Table of bulk modulus and Drude plasma energy for crystals that contain nickel

Below are the bulk modulus and Drude plasma energy of 10 crystals that contain nickel. The values come from PBEsol calculations done in VASP, not from measurement.

```
crystal     structure  bulk modulus (GPa)  Drude plasma energy (eV)
Al2NiPt        P4/mmm               186.6                      6.98
CoNiCu           I4mm               204.7                      6.11
AlNiPt           I4mm               206.9                      5.69
NiAg           P4/mmm               159.6                      5.69
CoNiW2           Pmmm               296.3                      5.64
Al3NiPt          P3m1               151.4                      5.35
YNi2Si2        I4/mmm               148.2                      5.04
ZrNi4Cu         F-43m               198.1                      3.65
TiNiSb   half-Heusler               139.9                      3.63
CdNi3N          Pm-3m               215.8                      3.37
```

- In this table, the Drude plasma energy and the bulk modulus show no clear relation.
- Compare NiAg (Drude plasma energy 5.69 eV, bulk modulus 159.6 GPa) with CoNiW2 (Drude plasma energy 5.64 eV, bulk modulus 296.3 GPa): close in the first, clearly apart in the second.
- The bulk modulus ranges from 139.9 GPa for TiNiSb to 296.3 GPa for CoNiW2.